Using PBE as implemented in VASP, the band gap, volume per atom and effective hole mass were calculated for 14 crystals of space group R3m. The results are shown below. No calculation is needed for the mean atomic mass, which is determined by the formula alone. Measured volumes are usually slightly smaller than those from PBE, so densities from PBE tend to be slightly too low.

```
crystal       band gap (eV)  volume per atom (Å³)  mean atomic mass (u)  hole mass (mₑ)
ZrHfNi2Sn2            0.420                  19.2                 104.1            0.59
NaCNO                 4.431                  14.9                  16.3            2.64
Zn7Se5S2              1.191                  22.6                  65.5            0.29
HfPbO2F2              3.450                  14.2                  75.9            3.38
MgZn3CdS5             1.581                  21.9                  49.3            0.55
Mg2Zn5SeS6            1.713                  21.5                  46.2            0.64
Tl3SbTe3              0.580                  37.8                 159.7            0.78
Al4Sb2AsP             0.400                  26.1                  57.2            0.23
Al3InP4               1.229                  22.2                  40.0            0.34
Zr3Ti2Pb5O15          2.724                  14.2                  65.8            0.81
Tl3SbO3               1.254                  23.5                 111.8            0.95
YScGa2N4              0.749                  11.5                  41.2            0.48
Zn5Te2Se2S            0.394                  25.2                  77.2            0.20
Li2ZnCdP2             0.885                  17.5                  42.3            0.19
```

Crystals with a larger band gap mostly have a larger effective hole mass as well. A case that runs against it is Zn7Se5S2, whose band gap of 1.191 eV exceeds the 0.420 eV of ZrHfNi2Sn2, while its effective hole mass of 0.29 mₑ is smaller than the value for ZrHfNi2Sn2, 0.59 mₑ. The trend also fails for Al3InP4 and Tl3SbTe3: Al3InP4 has the larger band gap of the two (1.229 eV against 0.580 eV), but its effective hole mass is smaller, 0.34 mₑ compared with 0.78 mₑ for Tl3SbTe3. The largest band gap in the table is that of NaCNO, at 4.431 eV. At the other end stands Zn5Te2Se2S, with 0.394 eV. The 4 crystals that contain oxygen have a mean band gap of 2.965 eV. The others have a mean of 0.914 eV.